**Values of density of states near the Fermi level, work function, mean nearest-neighbour distance and surface energy for films with (001) faces that contain copper**

The 9 films with (001) faces that contain copper below are listed with their density of states near the Fermi level, work function, mean nearest-neighbour distance and surface energy, computed by PBEsol in VASP 6.6.1.

\begin{tabular}{lrrrrrr}
\hline
crystal & crystal structure & film & DOS within 0.2 eV of the Fermi level (states/eV per atom) & work function (eV) & mean nearest-neighbour distance (Å) & surface energy (J/m²) \\
\hline
CuAuSn2(001) & Pnnm & 8.6 Å & 0.36 & 4.539 & 2.66 & 0.88 \\
Ga2Cu(001) & P4/mmm & 11.5 Å & 0.39 & 4.795 & 2.59 & 1.06 \\
Al2Cu(001) & Immm & 4.1 Å & 0.39 & 4.450 & 2.70 & 1.20 \\
CuAg(001) & C2/m & 17.2 Å & 0.30 & 4.457 & 2.56 & 1.29 \\
MgAl2Cu(001) & Cmcm & 14.1 Å & 0.38 & 4.308 & 2.53 & 1.57 \\
Cu(001) & fcc & 8.9 Å & 0.28 & 4.627 & 2.49 & 1.77 \\
Ti2AlCu(001) & P2\_1/m & 7.5 Å & 1.65 & 4.247 & 2.61 & 2.56 \\
Ti2Cu(001) & I4/mmm & 10.6 Å & 1.77 & 4.071 & 2.65 & 2.80 \\
Co2Cu2Ag(001) & C2/m & 4.3 Å & 1.66 & 4.234 & 2.43 & 2.91 \\
\hline
\end{tabular}

A higher density of states near the Fermi level mostly goes with a smaller work function in these crystals. An exception is Ga2Cu(001): its density of states near the Fermi level is higher than that of CuAg(001) (0.39 states/eV per atom against 0.30 states/eV per atom), yet its work function is larger (4.795 eV against 4.457 eV).